For 11 crystals that contain nitrogen, the table gives the density and formation energy as calculated with PET-OMat-S. The calculations were run in UPET. The mean atomic mass needs no calculation of this kind, since it follows from the formula of each crystal.

| crystal | mean atomic mass (u) | density (g/cm³) | formation energy (eV/atom) |
|---|---|---|---|
| Al5InN6 (R3) | 28 | 4.047 | -1.1797 |
| Sc3Al3GaIn4BN12 (P3) | 38 | 4.965 | -0.7716 |
| AlGa2N3 (R3) | 35 | 5.074 | -0.8303 |
| Sc3AlInN5 (Imm2) | 35 | 5.110 | -1.2892 |
| Al3InN4 (P4/mmm) | 31 | 5.337 | -0.7112 |
| Ga2AsN (Pmn2_1) | 57 | 5.616 | -0.2101 |
| HfGe2N4 (Pm) | 54 | 6.365 | -0.5134 |
| LaMg2TaN4 (I-4m2) | 53 | 6.726 | -0.9855 |
| CaGaTlN2 (Cm) | 68 | 7.277 | -0.1996 |
| Pd4SnN4 (P-43m) | 67 | 7.570 | 0.9720 |
| TaMoCN (P-6) | 76 | 11.042 | -0.4190 |

TaMoCN has the highest density in the table, 11.042 g/cm³, and Al5InN6 the lowest, 4.047 g/cm³. Crystals with a higher mean atomic mass mostly have a higher density as well.

This does not hold for Sc3Al3GaIn4BN12 and Al3InN4. Although Sc3Al3GaIn4BN12 has a higher mean atomic mass, 38 u against 31 u, its density of 4.965 g/cm³ is lower than the 5.337 g/cm³ of Al3InN4. Sc3Al3GaIn4BN12 is the less dense of the two even though its atoms are heavier, because they take up more room: a volume per atom of 12.9 Å³ against 9.8 Å³ for Al3InN4. For the 5 crystals that contain aluminium, the average density is 4.907 g/cm³. For all the others it is 7.433 g/cm³.